This table collects calculated effective electron mass and elastic constant C13 for 14 crystals that contain nitrogen, obtained with PBEsol in VASP 6.6.1.

```
crystal,electron mass (mₑ),C13 (GPa)
Ge2SnN4 (R3m),0.15,91.85
B3PN2 (I-4m2),0.41,144.34
MgTiN2 (I-42d),0.83,128.42
Hf2SN2 (P-3m1),0.43,104.15
SrCN2 (R-3m),0.58,48.87
AlGaIn2N4 (P3m1),0.10,96.34
SrTaNO2 (P4mm),0.46,107.02
TlNO3 (R3m),1.68,14.95
Al6P5N (P31m),0.38,51.88
LiPN2 (I-42d),0.44,118.29
Al2InN3 (P3m1),0.19,88.24
Al2GaIn3N6 (P3m1),0.10,99.60
SrMg2N2 (P4mm),0.22,39.55
InBN2 (I-42d),0.33,184.73
```

In this set, the effective electron mass does not follow the elastic constant C13 in any clear way.